### Maximum shift of a host atom, defect formation energy, outward shift of the neighbours and density of states near the Fermi level, point defects in crystals that contain titanium

The table lists maximum shift of a host atom, defect formation energy, outward shift of the neighbours and density of states near the Fermi level for 9 point defects in crystals that contain titanium. All values are calculated with r2SCAN in VASP 6.6.1.

\begin{tabular}{lrrrrrr}
\hline
crystal & crystal structure & defect & max. shift of a host atom (Å) & defect formation energy (eV) & mean outward shift of neighbours (Å) & DOS within 0.4 eV of the Fermi level (states/eV per atom) \\
\hline
ZrHfTi2Si8 & Pm & Ti vacancy (site 2 of 2), cell of 23 atoms & 0.13 & 3.29 & -0.072 & 0.3 \\
Ti3Al8Mo & Amm2 & Ti-on-Al antisite (next to 8 Al, 2 Mo and 2 Ti), cell of 36 atoms & 0.14 & 0.23 & 0.003 & 0.5 \\
Ti4C3N & Pm-3m & C-on-N antisite, cell of 32 atoms & 0.01 & 1.98 & -0.003 & 0.2 \\
HfTiN2 & Pmmn & Hf-on-Ti antisite, cell of 32 atoms & 0.04 & 0.01 & 0.015 & 0.3 \\
Ti4CN3 & Cmmm & C-on-N antisite (site 1 of 2), cell of 32 atoms & 0.03 & 1.76 & -0.018 & 0.3 \\
Hf2TiC3 & P-3m1 & Ti-on-Hf antisite, cell of 24 atoms & 0.04 & 0.47 & -0.038 & 0.1 \\
MgTi2O4 & spinel & Ti vacancy, cell of 27 atoms & 0.23 & 1.57 & 0.161 & 0.5 \\
Ti4NbN5 & C2/m & N vacancy (next to 1 Nb and 5 Ti), cell of 29 atoms & 0.08 & 2.84 & 0.063 & 0.4 \\
TiW & CsCl type & Ti-on-W antisite, cell of 32 atoms & 0.04 & -0.04 & 0.043 & 1.4 \\
\hline
\end{tabular}

Density of states near the Fermi level is highest for the Ti-on-W antisite in TiW (1.4 states/eV per atom) and lowest for the Ti-on-Hf antisite in Hf2TiC3 (0.1 states/eV per atom). Mostly, a crystal with a larger outward shift of the neighbours also has a higher density of states near the Fermi level. For the C-on-N antisite in Ti4C3N the outward shift of the neighbours is larger than for the Ti vacancy in ZrHfTi2Si8 (−0.003 Å, −0.072 Å), but the density of states near the Fermi level is lower (0.2 states/eV per atom, 0.3 states/eV per atom). 3 crystals contain carbon. Their mean density of states near the Fermi level is 0.2 states/eV per atom, that of the others 0.6 states/eV per atom. All defects are neutral. Energies assume exchange of atoms with the pure elements.